## Calculated values of distance to the site's neighbours and change in volume per atom for point defects in crystals that contain caesium

Using PBE in Quantum ESPRESSO, we calculate the distance to the site's neighbours and change in volume per atom for each of 7 point defects in crystals that contain caesium. The table shows the values.

\begin{tabular}{lrrrr}
\hline
crystal & crystal structure & defect & mean distance to neighbours (Å) & change in volume (\%) \\
\hline
CsCl & CsCl type & 6.25\% Ba & 3.417 & -1.49 \\
Cs4HI2F & Cmmm & O-doped, cell of 32 atoms & 3.034 & 0.50 \\
Cs2NaYF6 & Fm-3m & 16.7\% S & 2.769 & 13.01 \\
CsPbI3 & I4/mcm & 8.33\% S & 2.641 & -4.55 \\
Cs3Y3N2 & P-62m & O-doped, cell of 24 atoms & 2.294 & -1.72 \\
CsHgF3 & cubic perovskite & Ca-doped, cell of 35 atoms & 2.274 & -0.89 \\
Cs2SrV4O12 & P4/mmm & 8.33\% F & 1.958 & 1.84 \\
\hline
\end{tabular}

No clear tendency connects change in volume per atom and distance to the site's neighbours in the table. CsPbI3 with 8.33% S gives the smallest change in volume per atom we find in this table, −4.55 %, while Cs2NaYF6 with 16.7% S gives the largest change in volume per atom, 13.01 %.